Below are the density, mean nearest-neighbour distance and bulk modulus of 10 crystals of four elements, as calculated using SevenNet-l3i5 in SevenNet.

```json
[
  {"crystal": "Ga2InAs2P (P3m1)", "density (g/cm³)": 4.90, "mean nearest-neighbour distance (Å)": 2.47, "bulk modulus (GPa)": 56.90},
  {"crystal": "AlGaAg2S4 (I-4)", "density (g/cm³)": 4.17, "mean nearest-neighbour distance (Å)": 2.36, "bulk modulus (GPa)": 62.56},
  {"crystal": "InAg2BS4 (I-4)", "density (g/cm³)": 4.68, "mean nearest-neighbour distance (Å)": 2.19, "bulk modulus (GPa)": 64.85},
  {"crystal": "Y4PClO4 (C2/m)", "density (g/cm³)": 4.60, "mean nearest-neighbour distance (Å)": 2.38, "bulk modulus (GPa)": 79.11},
  {"crystal": "Mg4ScNbO8 (I-4)", "density (g/cm³)": 3.10, "mean nearest-neighbour distance (Å)": 1.92, "bulk modulus (GPa)": 83.63},
  {"crystal": "Zr3Hf3AlGe (R-3)", "density (g/cm³)": 9.35, "mean nearest-neighbour distance (Å)": 2.78, "bulk modulus (GPa)": 107.58},
  {"crystal": "Ni2Pd2SiGe (P-6)", "density (g/cm³)": 8.99, "mean nearest-neighbour distance (Å)": 2.41, "bulk modulus (GPa)": 174.38},
  {"crystal": "Co2Ni2Cu3Pd (Pmm2)", "density (g/cm³)": 9.37, "mean nearest-neighbour distance (Å)": 2.49, "bulk modulus (GPa)": 196.74},
  {"crystal": "Zr2Ta2ReW (C2/m)", "density (g/cm³)": 13.08, "mean nearest-neighbour distance (Å)": 2.86, "bulk modulus (GPa)": 198.20},
  {"crystal": "Ti3V3Si2C4 (P3m1)", "density (g/cm³)": 4.92, "mean nearest-neighbour distance (Å)": 2.16, "bulk modulus (GPa)": 200.23}
]
```

There is a general tendency for the bulk modulus to be higher where the density is higher. This does not hold for every pair. Ga2InAs2P has the higher density (4.90 g/cm³ against 3.10 g/cm³ for Mg4ScNbO8), yet its bulk modulus is lower: 56.90 GPa against 83.63 GPa.

Ga2InAs2P and Ti3V3Si2C4 have nearly the same density (4.90 g/cm³ and 4.92 g/cm³) but clearly different bulk moduli (56.90 GPa and 200.23 GPa). Ti3V3Si2C4 shows the highest bulk modulus in the table, at 200.23 GPa, whilst Ga2InAs2P shows the lowest, at 56.90 GPa.